**Computed longitudinal speed of sound, Poisson's ratio and Debye temperature for crystals that contain vanadium**

Listed here are longitudinal speed of sound, Poisson's ratio and Debye temperature for 17 crystals that contain vanadium. The values were obtained from calculations with PET-OMat-S in UPET 0.3.1.

| crystal | longitudinal speed of sound (km/s) | Poisson's ratio | elastic Debye temperature (K) |
|---|---|---|---|
| VBO3 (R-3c) | 8.681 | 0.31 | 712.68 |
| Ta2VC3 (Immm) | 6.715 | 0.25 | 581.19 |
| Ta5VC6 (C2/m) | 6.410 | 0.27 | 539.40 |
| CsYV2O6 (P4/mmm) | 6.854 | 0.29 | 536.37 |
| NbVN (P3m1) | 6.951 | 0.33 | 508.99 |
| Ta3V2CrC6 (P-6) | 6.441 | 0.33 | 490.12 |
| HfV2WSi4 (Pm) | 6.034 | 0.28 | 453.58 |
| Ta2VMoP4 (Pm) | 5.812 | 0.26 | 444.19 |
| V2S5 (C2/c) | 5.875 | 0.23 | 436.96 |
| V2NiRuSi2 (R3m) | 6.356 | 0.33 | 435.58 |
| ZrV2W3Si3 (Amm2) | 5.736 | 0.30 | 415.14 |
| ZrVZn (Imma) | 5.308 | 0.29 | 375.95 |
| VPt2 (Immm) | 4.765 | 0.30 | 346.26 |
| LiLaVAs2 (Pmmm) | 4.689 | 0.24 | 335.68 |
| ZrV2Co2 (I4/mmm) | 5.369 | 0.40 | 306.93 |
| ScZr2V (Pmm2) | 4.188 | 0.36 | 235.40 |
| VGaCu2Se4 (I-4) | 4.096 | 0.36 | 227.87 |

The longitudinal speed of sound ranges from 4.096 km/s for VGaCu2Se4 to 8.681 km/s for VBO3. Where the longitudinal speed of sound is higher, the Debye temperature is usually higher too. An exception is seen for NbVN and Ta2VC3: NbVN has the higher longitudinal speed of sound of the two (6.951 km/s against 6.715 km/s), yet its Debye temperature is lower (508.99 K against 581.19 K).

Calculations of this kind do not establish that every one of these crystals can be made. Some of them exist only on paper.